For 10 films that contain palladium I ran PET-MAD-S 1.6 calculations in UPET 0.3.1 to get the mean nearest-neighbour distance and surface energy. The values are in the table.

| crystal | crystal structure | film | mean nearest-neighbour distance (Å) | surface energy (J/m²) |
|---|---|---|---|---|
| CoPdO2(11-20) | R-3m | 8.6 Å | 1.89 | 1.960 |
| PdIrGe(100) | P4/nmm | 5.8 Å | 2.42 | 1.634 |
| PdSi(001) | Pnma | 15.4 Å | 2.43 | 1.609 |
| Pd3B(001) | Pnma | 7.2 Å | 2.08 | 1.486 |
| Pd2Ge(10-10) | P-62m | 17.4 Å | 2.50 | 1.393 |
| PdGe(010) | Pnma | 5.3 Å | 2.48 | 1.163 |
| LiGaPd2(110) | Heusler | 6.3 Å | 2.54 | 1.148 |
| InPd2As(100) | Pmn2_1 | 5.3 Å | 2.53 | 1.082 |
| Au3Pd(111) | Cu3Au type | 4.7 Å | 2.83 | 1.057 |
| LiMgPdSn(110) | F-43m | 4.5 Å | 2.68 | 0.894 |

Of all rows, Au3Pd(111) shows the largest mean nearest-neighbour distance, at 2.83 Å. The smallest mean nearest-neighbour distance belongs to CoPdO2(11-20), at 1.89 Å. Where the mean nearest-neighbour distance is larger, the surface energy is usually lower. The rule is not strict. PdIrGe(100) and Pd3B(001) do not fit the trend: mean nearest-neighbour distance 2.42 Å against 2.08 Å, yet surface energy 1.634 J/m² against 1.486 J/m², so the surface energy of PdIrGe(100) is higher.